The bulk modulus, Poisson's ratio and Young's modulus of crystals that contain magnesium

For 15 crystals that contain magnesium, the bulk modulus, Poisson's ratio and Young's modulus come from calculations with PET-MAD-S 1.6 in UPET. The table collects them.

| crystal | structure | bulk modulus (GPa) | Poisson's ratio | Young's modulus (GPa) |
|---|---|---|---|---|
| La4MgIn3Ag8 | Pm-3m | 63 | 0.44 | 23 |
| MgCd4Te5 | R3m | 37 | 0.38 | 27 |
| MgCuSe2 | P3m1 | 53 | 0.37 | 40 |
| MgIn2As | Cm | 43 | 0.36 | 35 |
| Mg3Hg2S5 | I-4m2 | 57 | 0.36 | 48 |
| Mg2Hg3Te4Se | Imm2 | 39 | 0.36 | 34 |
| Mg4AgAu3 | Im-3m | 78 | 0.34 | 76 |
| Mg3ScAg4 | Im-3m | 70 | 0.31 | 78 |
| MgSc4ZnSe8 | F-43m | 62 | 0.31 | 72 |
| Mg2Zn2HF7 | Cm | 92 | 0.30 | 111 |
| MgZn2BeTe4 | P3m1 | 44 | 0.29 | 56 |
| MgCdO2 | P4/mmm | 149 | 0.29 | 191 |
| Mg2AlIn | P2/m | 51 | 0.29 | 65 |
| Mg4HfN4 | P-43m | 132 | 0.24 | 207 |
| Mg2C | antifluorite | 91 | 0.18 | 175 |

Crystals with a higher Poisson's ratio mostly have a lower Young's modulus. Mg3ScAg4 and MgZn2BeTe4 break the tendency. With 0.31, Mg3ScAg4 has a higher Poisson's ratio than MgZn2BeTe4, which has 0.29. Yet the Young's modulus of Mg3ScAg4, 78 GPa, is higher than that of MgZn2BeTe4, 56 GPa. Likewise, MgCuSe2 and Mg2Hg3Te4Se run against the tendency. For MgCuSe2, the Poisson's ratio is 0.37 and the Young's modulus is 40 GPa. For Mg2Hg3Te4Se, the values are 0.36 and 34 GPa. So MgCuSe2 has the higher Poisson's ratio but the higher Young's modulus.